Maximum atomic spin moments for a set of crystals that contain strontium

Listed are 6 crystals that contain strontium together with their maximum atomic spin moments. The values were calculated in VASP 6.6.1 with rVV10. All structures used here were previously relaxed with PBE. The mean atomic mass is included for reference. It is derived from the composition, not calculated.

| crystal | structure | max. spin moment of an atom (μB) | mean atomic mass (u) |
|---|---|---|---|
| Sr2Fe2O5 | P4/mmm | 3.220 | 40.8 |
| Sr2Co2O5 | P4/mmm | 2.134 | 41.5 |
| Sr2ZrRuO6 | I4/m | 1.415 | 46.4 |
| Sr2Ni2O5 | P4/mmm | 1.144 | 41.4 |
| Sr2CoWS6 | Fm-3m | 1.082 | 61.0 |
| SrCeNiO4 | I4mm | 0.592 | 50.1 |

The largest maximum atomic spin moment in the table belongs to Sr2Fe2O5 (3.220 μB), the smallest to SrCeNiO4 (0.592 μB). For most pairs of crystals in the table, the one with the higher mean atomic mass has the smaller maximum atomic spin moment.

The tendency does not hold for Sr2Co2O5 and Sr2Ni2O5. With a mean atomic mass of 41.5 u, Sr2Co2O5 exceeds Sr2Ni2O5 (41.4 u) in this respect, but its maximum atomic spin moment of 2.134 μB is larger than that of Sr2Ni2O5, which is 1.144 μB. With almost equal mean atomic mass, namely 40.8 u for Sr2Fe2O5 and 41.5 u for Sr2Co2O5, the two crystals nevertheless show a clear difference in maximum atomic spin moment: 3.220 μB and 2.134 μB.

Such calculations leave open whether all of these crystals are accessible in practice. Some of them exist only as theoretical structures.